I computed elastic constant C13, Young's modulus and bulk modulus for 6 crystals of space group R3m with PET-OMat-S, using UPET 0.3.1. The results are in the table.

| crystal | C13 (GPa) | Young's modulus (GPa) | bulk modulus (GPa) |
|---|---|---|---|
| Al3In2SbAs4 | 29.3 | 75.18 | 54.43 |
| AlCdSbS | 27.3 | 57.40 | 47.48 |
| Sc4GaN5 | 91.5 | 130.43 | 139.27 |
| Al2CoCu | 67.0 | 130.34 | 115.00 |
| Ga3In2N5 | 69.5 | 194.39 | 140.16 |
| Co2Ni3Cu2 | 99.4 | 210.78 | 182.73 |

The elastic constant C13 is highest for Co2Ni3Cu2, with 99.4 GPa, and lowest for AlCdSbS, with 27.3 GPa. Crystals with a higher bulk modulus mostly have a higher elastic constant C13 too. Ga3In2N5 and Sc4GaN5 go against this. Ga3In2N5 has the higher bulk modulus (140.16 GPa against 139.27 GPa), yet its elastic constant C13 is lower: 69.5 GPa against 91.5 GPa. The 3 crystals that contain aluminium have a mean elastic constant C13 of 41.2 GPa. The others average 86.8 GPa.